**Distance to the site's neighbours and change in volume per atom computed for point defects in crystals that contain zinc**

This file covers 10 point defects in crystals that contain zinc. Their distance to the site's neighbours and change in volume per atom are results of calculations with PBEsol in VASP 6.6.1, not measured values.

| crystal | crystal structure | defect | mean distance to neighbours (Å) | change in volume (%) |
|---|---|---|---|---|
| ZnAg2SiO4 | Pc | Ga-doped, cell of 32 atoms | 1.855 | 0.9 |
| MgZn4Cd3O8 | Cm | 25% Cu | 1.993 | -1.0 |
| ZnAl2O4 | spinel | In-doped, cell of 28 atoms | 2.085 | 4.1 |
| Zn3Hg3SeS5 | P3m1 | Ga-doped, cell of 36 atoms | 2.424 | 1.1 |
| ZnS | R3m | Ag-doped, cell of 32 atoms | 2.436 | 0.8 |
| Li4Zn4As3P | P-43m | Cu-doped, cell of 24 atoms | 2.474 | -1.5 |
| Zn2SeS | R3m | 25% Bi | 2.579 | 4.1 |
| ZnCdTeSe | Pmm2 | 12.5% In | 2.765 | 1.2 |
| MgZn2Cd3Te6 | P3m1 | Bi-doped, cell of 36 atoms | 2.811 | 0.3 |
| TiZnCdPd | Pmm2 | 12.5% Al | 2.836 | 0.3 |

Within the present data, the change in volume per atom gives little indication of the distance to the site's neighbours. Of the crystals listed, 3 contain selenium. Their mean change in volume per atom is 2.1 %, against 0.6 % for the remainder.